Crystals of space group Cm that contain phosphorus: calculated densities

The table lists the densities of 18 crystals of space group Cm that contain phosphorus, calculated with PBE in VASP. The column with the mean atomic mass follows from the formula alone.

| crystal | mean atomic mass (u) | density (g/cm³) |
|---|---|---|
| Ga3InBiSb2P | 101 | 5.62 |
| GaIn4As4P | 86 | 5.12 |
| AlGa4Sb4P | 82 | 4.88 |
| Al3In3Sb4P2 | 81 | 4.55 |
| In8SbP7 | 79 | 4.73 |
| Ga4InAs4P | 72 | 4.97 |
| ZnCdPBr | 72 | 4.76 |
| AlGaIn3As2P3 | 68 | 4.51 |
| Al2Ga2SbAs2P | 62 | 4.21 |
| AlGaIn3P5 | 60 | 4.12 |
| SrHfP6 | 56 | 4.64 |
| AlGa5SbP5 | 54 | 4.06 |
| Al2SbP | 52 | 3.42 |
| Al2GaAs2P | 51 | 3.72 |
| Ga4P3N | 48 | 4.35 |
| Al3GaB2As5P | 48 | 4.09 |
| Al8SbP7 | 35 | 2.63 |
| Al3GaB2AsP5 | 34 | 3.11 |

In this set, Al8SbP7 has the lowest density, 2.63 g/cm³, and Ga3InBiSb2P the highest, 5.62 g/cm³. In general, the density is higher where the mean atomic mass is higher. The tendency fails for AlGa5SbP5 and Ga4P3N. Although AlGa5SbP5 has the higher mean atomic mass, 54 u against 48 u, its density of 4.06 g/cm³ is lower than the 4.35 g/cm³ of Ga4P3N. Density is mean atomic mass over volume per atom, so the larger volume per atom of AlGa5SbP5 (22.23 Å³, against 18.41 Å³ for Ga4P3N) makes it the less dense crystal even though its atoms are heavier. Ga4InAs4P and Al3In3Sb4P2 form another exception. Although Al3In3Sb4P2 has the higher mean atomic mass of the two, at 81 u compared with 72 u, its density of 4.55 g/cm³ is lower than the 4.97 g/cm³ of Ga4InAs4P. The volume per atom is 29.66 Å³ for Al3In3Sb4P2 and 24.19 Å³ for Ga4InAs4P. This difference explains why Al3In3Sb4P2 is the less dense crystal despite its heavier atoms. Averaged over the 11 crystals that contain aluminium, the density is 3.94 g/cm³, compared with 4.88 g/cm³ for the rest.